Calculated density and lattice parameter a of crystals of space group Pm-3m that contain carbon

For this report I calculated the density and lattice parameter a of 7 crystals of space group Pm-3m that contain carbon, using CHGNet 0.3.0 in the chgnet package, and the results are gathered in the table below. The column for mean atomic mass follows from the formula alone and did not need any calculation.

| crystal | mean atomic mass (u) | density (g/cm³) | a (Å) |
|---|---|---|---|
| Gd3AlC | 102.1 | 6.995 | 4.9495 |
| Hf4C3N | 95.5 | 12.871 | 4.6193 |
| Hf4CN3 | 96.0 | 13.421 | 4.5633 |
| MgAg3C | 72.0 | 7.319 | 4.3384 |
| ZnFe3C | 49.0 | 7.480 | 3.7885 |
| MgNi3C | 42.5 | 6.488 | 3.7882 |
| MgCo3C | 42.6 | 6.574 | 3.7759 |

Looking at the lattice parameter a, the two ends of the range are Gd3AlC at 4.9495 Å and MgCo3C at 3.7759 Å. There is a general tendency for the mean atomic mass to be higher where the lattice parameter a is larger.

One exception concerns Hf4C3N and Hf4CN3. The lattice parameter a is larger for Hf4C3N (4.6193 Å) than for Hf4CN3 (4.5633 Å), while the mean atomic mass of Hf4C3N, at 95.5 u, is lower than that of Hf4CN3, at 96.0 u. If the table is split into the 3 crystals that contain magnesium and the remainder, the mean lattice parameter a is 3.9675 Å for the first group and 4.4802 Å for the second.